# Point defects in crystals that contain germanium: change in volume per atom and maximum atomic spin moment

For 8 point defects in crystals that contain germanium, the change in volume per atom and maximum atomic spin moment were calculated with r2SCAN+D3(BJ), using the unnamed code. The results are collected in the table that follows.

```
crystal,crystal structure,defect,change in volume (%),max. spin moment of an atom (μB)
Cd2SiGeO6,R3,"Bi-doped, cell of 40 atoms",4.944,0.14
Mg2SiGeN4,P2_1,"Bi-doped, cell of 32 atoms",4.134,0.12
CaGe2O5,Pbam,"In-doped, cell of 32 atoms",3.852,0.24
MgGeO3,R-3,"Au-doped, cell of 40 atoms",2.678,0.50
GeSe2,I-42d,"Bi-doped, cell of 48 atoms",1.736,0.14
MgGeN2,Pna2_1,"Ga-doped, cell of 32 atoms",0.631,0.19
GeS2,P4_2/nmc,"Cr-doped, cell of 24 atoms",-0.467,1.93
MgGeP2,I-42d,"Ag-doped, cell of 40 atoms",-0.499,0.12
```

The change in volume per atom ranges from −0.499 % for Ag-doped MgGeP2 to 4.944 % for Bi-doped Cd2SiGeO6. In this table, the maximum atomic spin moment and the change in volume per atom show no clear relation to each other. For the 3 members of the table that contain oxygen, the mean change in volume per atom comes to 3.825 %. The other crystals reach a mean of 1.107 %.